Table of density and volume per atom for crystals that contain oxygen

This entry holds the density and volume per atom of 9 crystals that contain oxygen, as calculated with RPBE+D3(BJ) in GPAW 26.7.0. The mean atomic mass is fixed by the formula and is not an output of the calculations.

```
crystal                    mean atomic mass (u)  density (g/cm³)  volume per atom (Å³)
ZrO2 (fluorite)                              41             6.67                  10.2
CdO (rock salt)                              64             8.88                  12.0
SnO2 (Pmmm)                                  50             4.03                  20.7
HfO2 (fluorite)                              70            11.26                  10.3
Cu2O (Pn-3m)                                 48             6.70                  11.8
BaTiO3 (cubic perovskite)                    47             6.67                  11.6
CaO (rock salt)                              28             3.86                  12.1
ZnO (wurtzite)                               41             5.87                  11.5
MgO (rock salt)                              20             3.94                   8.5
```

There is a tendency for mean atomic mass and density to go up together, with some exceptions. Compare SnO2 and ZrO2: mean atomic mass 50 u and 41 u, density 4.03 g/cm³ and 6.67 g/cm³. Here the crystal with the higher mean atomic mass has the lower density, against the trend. Although SnO2 has heavier atoms than ZrO2, its density is lower. This comes entirely from the volume per atom, which is 20.7 Å³ for SnO2 and 10.2 Å³ for ZrO2. Density is mean atomic mass divided by that volume, so the extra room more than offsets the extra mass. The density is highest for HfO2, with 11.26 g/cm³, and lowest for CaO, with 3.86 g/cm³.